## Computed formation energy, mean nearest-neighbour distance and density of crystals that contain tin

For each of 9 crystals that contain tin, the formation energy, mean nearest-neighbour distance and density were calculated with PBEsol in VASP and entered in the table below.

```
crystal       structure  formation energy (eV/atom)  mean nearest-neighbour distance (Å)  density (g/cm³)
SnSiO4             Fmmm                      −2.021                               1.7125              2.5
CuAg5Sn6          P-3m1                      −0.017                               2.7441              8.4
Sn5Te4Se           R-3m                      −0.320                               3.0960              6.5
Ge2Sn3C3            R3m                       0.763                               2.1548              6.4
GeSn3Te4            R3m                      −0.224                               2.9582              6.4
Ag3PdSn4           P2/m                      −0.146                               2.7524              8.6
Sn2Se3S            R-3m                      −0.361                               2.6601              5.5
Zn4SiGe2SnN8         P1                      −0.412                               1.8779              6.0
Sn4Se3S           Pm-3m                      −0.435                               2.9491              6.0
```

No crystal in the table exceeds Ge2Sn3C3 in formation energy (0.763 eV/atom), and none falls below SnSiO4 (−2.021 eV/atom). The formation energy and the density broadly go together: crystals whose formation energy is higher mostly have a higher density. The tendency fails for Ge2Sn3C3 relative to Ag3PdSn4: the formation energy is higher for Ge2Sn3C3 (0.763 eV/atom, as against −0.146 eV/atom), whereas the density is lower (6.4 g/cm³, as against 8.6 g/cm³).